Data set: crystals of space group I-4m2 and their band gap, effective hole mass and effective electron mass

Below are 11 crystals of space group I-4m2. Their band gap, effective hole mass and effective electron mass were computed at the PBEsol level with VASP.

| crystal | band gap (eV) | hole mass (mₑ) | electron mass (mₑ) |
|---|---|---|---|
| ZnCd4TeS4 | 0.4 | 0.517 | 0.09 |
| Al3GaIn4As8 | 0.4 | 0.077 | 0.03 |
| Zn5Se2S3 | 1.6 | 0.321 | 0.13 |
| Lu2TaNbO8 | 4.2 | 1.492 | 0.76 |
| Hg2PbSeS2 | 0.5 | 0.352 | 0.28 |
| ScGa2N3 | 1.9 | 0.974 | 0.24 |
| Zn5Te4Se | 1.1 | 0.192 | 0.08 |
| Al3Ga2In2As7 | 0.7 | 0.117 | 0.05 |
| Al5In2As7 | 1.0 | 0.179 | 0.08 |
| TaSi2BiO8 | 1.6 | 0.564 | 1.14 |
| Cd2HgS3 | 0.4 | 0.157 | 0.06 |

Next we compare the effective hole mass with the effective electron mass. Crystals with a larger effective hole mass mostly have a larger effective electron mass as well. ZnCd4TeS4 and Zn5Se2S3 run against this tendency. Although ZnCd4TeS4 has the larger effective hole mass (0.517 mₑ, compared with 0.321 mₑ for Zn5Se2S3), its effective electron mass of 0.09 mₑ is smaller than the 0.13 mₑ of Zn5Se2S3. Look at the column for the effective electron mass. Its largest entry, 1.14 mₑ, is that of TaSi2BiO8. Its smallest entry, 0.03 mₑ, is that of Al3GaIn4As8. Measured band gaps are usually larger than those calculated with PBEsol. We should keep one limit in mind. The calculations say nothing about whether each crystal can be made. Some are purely theoretical.